The minimum direct gaps were calculated for 10 crystals that contain oxygen. The method is revPBE. The program is FLEUR. The structures come from an earlier relaxation with LDA. Mean atomic mass is fixed by the formula. It is not an output of the calculations.

```
crystal,structure,mean atomic mass (u),minimum direct gap (eV)
SiO2,P3_221,20,6.452
HfO2,P4_2/nmc,70,4.897
ZrO2,I4_1/amd,41,4.250
ZrO2,fluorite,41,3.973
ZrGeO4,I-4m2,38,3.719
Mg2ZnO3,P-3m1,27,3.547
HfTiO4,I4_1/a,48,3.481
HfTiO4,P2_1/c,48,2.305
ZrTi3O8,Cmmm,30,2.208
PbTiO3,P4mm,61,1.937
```

In this table, the mean atomic mass does not follow the minimum direct gap in any clear way. The largest value of the minimum direct gap is 6.452 eV, for SiO2. The smallest is 1.937 eV, for PbTiO3. The minimum direct gap of Mg2ZnO3 is 3.547 eV, that of HfTiO4 (I4_1/a) is 3.481 eV. These are almost equal. The mean atomic mass, however, is 27 u for Mg2ZnO3 and 48 u for HfTiO4 (I4_1/a). Split the table into the 4 crystals that contain titanium and the rest. The mean minimum direct gap is 2.483 eV for the first group and 4.473 eV for the second.